For 12 crystals that contain silver, we calculated densities of states near the Fermi level with AM05 in SIESTA. The results are in the table. The structures were relaxed beforehand with PBEsol. Unlike the other columns, the mean atomic mass follows directly from the formula.

| crystal | DOS within 0.2 eV of the Fermi level (states/eV per atom) | mean atomic mass (u) |
|---|---|---|
| ZnAg6Sn (Pmm2) | 0.32 | 103.91 |
| InCuAgAu (P3m1) | 0.22 | 120.80 |
| CrAgTe2 (P-3m1) | 0.29 | 103.77 |
| AlAg (WC type) | 0.24 | 67.43 |
| AgSn (WC type) | 0.33 | 113.29 |
| InAgAu4 (R3) | 0.30 | 168.43 |
| CuAgAuSn (P3m1) | 0.34 | 121.77 |
| Ag2W3 (Fmmm) | 0.54 | 153.45 |
| CdCuAg (Imma) | 0.34 | 94.61 |
| CoAg (WC type) | 1.26 | 83.40 |
| La3Ag (P6_3/mmc) | 1.26 | 131.15 |
| In2Ag (I4/mcm) | 0.39 | 112.50 |

We see no clear link between the density of states near the Fermi level and the mean atomic mass here.